# Elastic constant C44, mean nearest-neighbour distance and elastic constant C11 of crystals of three elements

The table below lists the elastic constant C44, mean nearest-neighbour distance and elastic constant C11 of 7 crystals of three elements, all calculated with r2SCAN+D4 in VASP.

| crystal | C44 (GPa) | mean nearest-neighbour distance (Å) | C11 (GPa) |
|---|---|---|---|
| CsKTe (half-Heusler) | 3.3 | 3.728 | 19.87 |
| CsCdSb (P4/nmm) | 5.5 | 3.252 | 41.90 |
| KCdSb (P4/nmm) | 10.2 | 3.167 | 56.25 |
| MgHgTe2 (P3m1) | 10.8 | 2.802 | 59.45 |
| CdH2O2 (P-3m1) | 21.0 | 1.237 | 122.81 |
| GaAlSb2 (P3m1) | 26.5 | 2.654 | 104.22 |
| GaAlAs2 (P3m1) | 35.9 | 2.445 | 143.12 |

Of all the crystals in the table, CsKTe has the largest mean nearest-neighbour distance, 3.728 Å, and CdH2O2 the smallest, 1.237 Å. There is a general tendency for the mean nearest-neighbour distance to be smaller in crystals whose elastic constant C11 is higher, even if not every pair follows it. One exception is GaAlAs2 compared with CdH2O2. Its elastic constant C11 of 143.12 GPa exceeds the 122.81 GPa of CdH2O2, while its mean nearest-neighbour distance of 2.445 Å is larger than the 1.237 Å of CdH2O2.